The table below gives the volume per atom and density of 13 crystals of space group Pmm2, calculated with SCAN in VASP.

```
crystal     volume per atom (Å³)  density (g/cm³)
AlGaPN                     15.06             3.91
Mg2ScTaO6                  13.49             4.56
Si3Ge2SnC2                 16.60             4.66
SiGeSn                     25.51             4.76
MgZn3O4                    11.78             5.01
SiGeSn2                    27.82             5.05
Si2Ge3Sn2C                 21.31             5.10
AlIn2BSb4                  28.68             5.46
In4BiSbP2                  30.57             5.78
GeSn2C                     21.51             6.22
ZnHgSeS                    23.93             6.54
BaHf2PbO6                  14.16             9.35
NbNi6Mo                    11.66             9.63
```

In this table the volume per atom and the density show no clear relation. Density, in g/cm³, is 1.6605 times the ratio of the mean atomic mass in u to the volume per atom in Å³. Of the crystals listed, In4BiSbP2 has the largest volume per atom (30.57 Å³) and NbNi6Mo the smallest volume per atom (11.66 Å³).